## Crystals that contain iron compared by minimum optical phonon frequency and maximum atomic spin moment

For 8 crystals that contain iron, minimum optical phonon frequency and maximum atomic spin moment were calculated with PBE, using the unnamed plane-wave code. The results are collected below.

```
crystal	min. optical phonon at Γ (cm⁻¹)	max. spin moment of an atom (μB)
FeSe (NiAs type)	104.99	2.9
FePd (R-3m)	111.09	3.0
La2AlFeO6 (R-3)	16.34	3.8
Fe2NiPt (P2/m)	93.74	2.8
Sc2Fe3Ru3C2 (P-4m2)	114.76	0.9
GaFe3 (Cu3Au type)	185.18	2.4
FePd (C2/m)	93.56	2.9
Fe2CoSi (P4/mmm)	157.84	2.2
```

Maximum atomic spin moment and minimum optical phonon frequency mostly change in opposite directions, with larger maximum atomic spin moments going along with lower minimum optical phonon frequencies. The trend does not always hold. FePd (R-3m) has a larger maximum atomic spin moment than Fe2NiPt (3.0 μB against 2.8 μB), yet its minimum optical phonon frequency is higher: 111.09 cm⁻¹ compared with 93.74 cm⁻¹. GaFe3 and Sc2Fe3Ru3C2 also run against the trend. The maximum atomic spin moment of GaFe3 is larger (2.4 μB against 0.9 μB), but the minimum optical phonon frequency of GaFe3, 185.18 cm⁻¹, is higher than the 114.76 cm⁻¹ found for Sc2Fe3Ru3C2. No crystal in the table exceeds the maximum atomic spin moment of La2AlFeO6, 3.8 μB, and none falls below that of Sc2Fe3Ru3C2, 0.9 μB.